The degree of spin polarisation near the Fermi level, net spin moment per atom and Fermi velocity of crystals that contain manganese

For 16 crystals that contain manganese, the following table gives the degree of spin polarisation near the Fermi level, net spin moment per atom and Fermi velocity as calculated with r2SCAN in VASP 6.6.1.

| crystal | structure | degree of spin polarisation (%) | net moment per atom (μB) | mean Fermi velocity (×10⁵ m/s) |
|---|---|---|---|---|
| Mn3Sn | Cu3Au type | 65.4 | 2.819 | 3.27 |
| MnCrSe2 | P4/mmm | 91.2 | 2.248 | 5.88 |
| MnCrS2 | P4/mmm | 67.2 | 2.237 | 5.29 |
| MnFeNiPd | P4mm | 58.0 | 2.028 | 3.96 |
| MnZn | CsCl type | 42.3 | 1.911 | 6.25 |
| MnAlFe2 | Heusler | 49.0 | 1.909 | 2.62 |
| MnCoNiPd | Pmm2 | 42.9 | 1.702 | 4.56 |
| MnCoPdPt | Pmm2 | 55.9 | 1.696 | 3.73 |
| MnFe2Si | Heusler | 20.8 | 1.366 | 2.57 |
| MnCoRhGe | F-43m | 71.4 | 1.264 | 6.55 |
| MnNiRhSi | F-43m | 44.1 | 1.210 | 4.02 |
| MnGaNi2 | Heusler | 50.2 | 1.191 | 4.25 |
| MnNi2Sb | Heusler | 14.4 | 1.070 | 4.84 |
| MnB | Cmcm | 10.9 | 1.048 | 3.37 |
| MnAlCu2 | Heusler | 10.4 | 0.961 | 8.40 |
| MnAl3 | Cu3Au type | 4.5 | 0.838 | 6.97 |

Looking down the net spin moment per atom column, the largest value belongs to Mn3Sn (2.819 μB) and the smallest to MnAl3 (0.838 μB). The net spin moment per atom and the degree of spin polarisation near the Fermi level mostly go up together in this table: a larger net spin moment per atom usually comes with a higher degree of spin polarisation near the Fermi level. MnZn goes against this: its net spin moment per atom is larger than that of MnCoRhGe (1.911 μB against 1.264 μB), yet its degree of spin polarisation near the Fermi level is lower (42.3 % against 71.4 %).

Calculations of this kind do not tell us whether all of these crystals can actually be made. Some of them exist only on paper.